**Calculated Young's modulus, elastic constant C11 and elastic constant C44 for crystals that contain chlorine**

Values of Young's modulus, elastic constant C11 and elastic constant C44 for 9 crystals that contain chlorine. They were calculated in SevenNet with SevenNet-0+D3(BJ).

```
crystal                     Young's modulus (GPa)  C11 (GPa)  C44 (GPa)
Sc2Br3Cl3 (R3)                                 18       34.2        3.4
CdCl2 (CdI2 type)                              22       49.8        3.9
MgCl2 (CdI2 type)                              29       65.7        4.5
KCl (rock salt)                                29       49.4        7.5
ZnCl2 (P4_2/nmc)                               22       54.1        8.5
LuTlAsCl (R3m)                                 37       61.0       12.0
NbSbN2Cl2 (R3m)                                26       68.3       14.0
Ca2NCl (P-3m1)                                 74      121.1       16.6
BaLiCl3 (cubic perovskite)                     49       68.5       17.0
```

Elastic constant C44 and Young's modulus tend to rise together. Where the elastic constant C44 is higher, the Young's modulus is mostly higher. An example that breaks the trend is ZnCl2, whose elastic constant C44 of 8.5 GPa is higher than the 4.5 GPa of MgCl2, but whose Young's modulus of 22 GPa is lower than the 29 GPa of MgCl2. For Young's modulus, the top value is 74 GPa, for Ca2NCl. The bottom value is 18 GPa, for Sc2Br3Cl3.